# Crystals with the cubic perovskite structure compared by lattice parameters a

Below are lattice parameters a of 10 crystals with the cubic perovskite structure, calculated with PBE using VASP 6.6.1. Mean atomic mass comes straight from the formula, not from the calculations.

<table>
<tr><th>crystal</th><th>mean atomic mass (u)</th><th>a (Å)</th></tr>
<tr><td>ScBSb3</td><td>84.21</td><td>5.420</td></tr>
<tr><td>PbBiH3</td><td>83.84</td><td>4.346</td></tr>
<tr><td>CrInF3</td><td>44.76</td><td>4.238</td></tr>
<tr><td>CoCuBr3</td><td>72.44</td><td>5.026</td></tr>
<tr><td>MgSiSe3</td><td>57.86</td><td>4.867</td></tr>
<tr><td>CdNiSe3</td><td>81.60</td><td>4.769</td></tr>
<tr><td>LiNbO3</td><td>29.57</td><td>3.953</td></tr>
<tr><td>GeSnSe3</td><td>85.65</td><td>5.254</td></tr>
<tr><td>SnAsTe3</td><td>115.29</td><td>5.493</td></tr>
<tr><td>PdRuS3</td><td>60.73</td><td>4.584</td></tr>
</table>

SnAsTe3 tops the table in lattice parameter a with 5.493 Å, while LiNbO3 sits at the bottom with 3.953 Å. Where the lattice parameter a is larger, the mean atomic mass is mostly higher as well. Compare MgSiSe3 and PbBiH3: the lattice parameter a of MgSiSe3 is larger (4.867 Å against 4.346 Å), while its mean atomic mass is lower (57.86 u against 83.84 u).